Crystals of space group P-6m2: mean nearest-neighbour distance, density and formation energy

Here are 9 crystals of space group P-6m2 with their mean nearest-neighbour distance, density and formation energy, all calculated with rev-vdW-DF2 in Quantum ESPRESSO.

```
crystal	mean nearest-neighbour distance (Å)	density (g/cm³)	formation energy (eV/atom)
GaB3PN3	1.7874	2.67	1.364
Ga2PCl	2.4752	2.97	-0.322
GaBAsN	1.9068	4.33	0.165
NbMo3S8	2.4271	4.83	-1.069
TiMo3Se8	2.5385	6.44	-0.780
TaNbW2S8	2.4458	6.66	-1.071
NbMo3Se8	2.5499	6.73	-0.721
ReTeS	2.5687	9.05	-0.027
NbAlW	2.6801	10.08	0.165
```

The mean nearest-neighbour distance and the density mostly go together. A larger mean nearest-neighbour distance usually comes with a higher density. Compare Ga2PCl with NbMo3S8. The mean nearest-neighbour distance is 2.4752 Å for Ga2PCl and 2.4271 Å for NbMo3S8. The density is 2.97 g/cm³ and 4.83 g/cm³. So Ga2PCl has the larger mean nearest-neighbour distance and yet the lower density. Of the crystals in the table, 3 contain gallium. Their mean density is 3.32 g/cm³, against 7.30 g/cm³ for the others. This kind of calculation leaves open whether each of these crystals can be made, and a few of them exist only on paper.